We calculated the band gaps of 8 crystals that contain hafnium with PBEsol, using Quantum ESPRESSO, and collected the results in the table. The structures themselves were relaxed with PBE, not with the method used for the values. The mean atomic mass column needs no calculation of the crystal. The formula fixes it.

```
crystal            band gap (eV)  mean atomic mass (u)
ZrHfCo4Si4 (C2/m)          0.000                    62
Zr3Hf2N5 (R-3m)            0.000                    70
HfTiBN (R3m)               0.000                    63
HfSiO4 (Cmmm)              1.783                    45
HfTi3O8 (Immm)             1.948                    38
HfTiO4 (I-4m2)             2.232                    48
Zr2HfSiO8 (Cmmm)           2.439                    43
HfNF (Pmn2_1)              2.681                    70
```

Take the 4 crystals that contain oxygen. Their mean band gap is 2.101 eV, against 0.670 eV for the others. Knowing the mean atomic mass of a crystal here tells you little about its band gap.